Computed effective electron mass, effective hole mass and band gap of crystals that contain zinc

This table covers 6 crystals that contain zinc. The columns give effective electron mass, effective hole mass and band gap, calculated with LDA (VWN) using FLEUR MaX-R8.1. All structures come from an earlier relaxation with PBE. No calculation was needed for the mean atomic mass. The formula gives it.

```
crystal	structure	mean atomic mass (u)	electron mass (mₑ)	hole mass (mₑ)	band gap (eV)
Zn5HgS6	P3m1	59.99	0.120	0.4	0.66
Zn5PbS6	P3m1	60.54	0.919	0.5	0.61
Zn5SnS6	P3m1	53.16	0.877	0.5	0.41
MgZn3O4	Amm2	35.56	0.213	0.6	1.21
MgZnSe2	P3m1	61.91	0.113	0.3	1.31
ZnSiN2	R3m	30.37	0.222	0.6	0.69
```

MgZnSe2 has the largest band gap in the table, at 1.31 eV. Zn5SnS6 has the smallest, at 0.41 eV. Crystals with a larger band gap mostly have a smaller effective electron mass. One exception involves Zn5PbS6 and Zn5SnS6. Of the two, Zn5PbS6 has the larger band gap, 0.61 eV to 0.41 eV. Its effective electron mass, at 0.919 mₑ, is larger than the 0.877 mₑ of Zn5SnS6.